## Calculated lattice parameter b and lattice parameter c of crystals of space group Cc that contain carbon

The table below gives lattice parameter b and lattice parameter c for 8 crystals of space group Cc that contain carbon. All values were obtained from PBE calculations carried out in VASP.

```
crystal	b (Å)	c (Å)
HfCO4	8.55	4.026
SnCO4	8.63	4.057
GeCO4	7.62	4.244
SiC2N4	8.74	4.882
Si2CSO	6.25	5.500
SiGeCSO	6.38	5.657
Ge2CSO	6.49	5.743
GeSe4C	9.08	5.859
```

Among these crystals, GeSe4C has the largest lattice parameter b, 9.08 Å, and Si2CSO the smallest, 6.25 Å. Within this table, the lattice parameter c and the lattice parameter b show no clear relation. Taking only the 3 crystals that contain sulfur, the mean lattice parameter b comes to 6.37 Å. Over all other entries it is 8.52 Å.